# Lattice parameter c and Debye temperature for a set of crystals of space group I-42m that contain phosphorus

The table below lists the lattice parameter c and Debye temperature of 9 crystals of space group I-42m that contain phosphorus, all calculated with GFN1-xTB in tblite.

| crystal | c (Å) | elastic Debye temperature (K) |
|---|---|---|
| In4SbP3 | 12.144 | 211.92 |
| In4AsP3 | 11.983 | 241.53 |
| Ga4SbAs2P | 11.647 | 279.29 |
| Ga4SbAsP2 | 11.544 | 300.12 |
| Al4SbAsP2 | 11.190 | 348.66 |
| Al4As3P | 11.119 | 354.02 |
| Al4AsP3 | 11.102 | 438.28 |
| InB3P4 | 9.866 | 549.87 |
| B4AsP3 | 9.218 | 866.44 |

The Debye temperature ranges from 211.92 K for In4SbP3 up to 866.44 K for B4AsP3. In this set the Debye temperature and the lattice parameter c put the crystals in exactly opposite orders. Averaged over the 4 crystals that contain antimony, the Debye temperature is 285.00 K. For the remaining crystals it is 490.03 K.

A word of caution: calculations like these cannot establish that every crystal listed can be made, and some exist only on paper.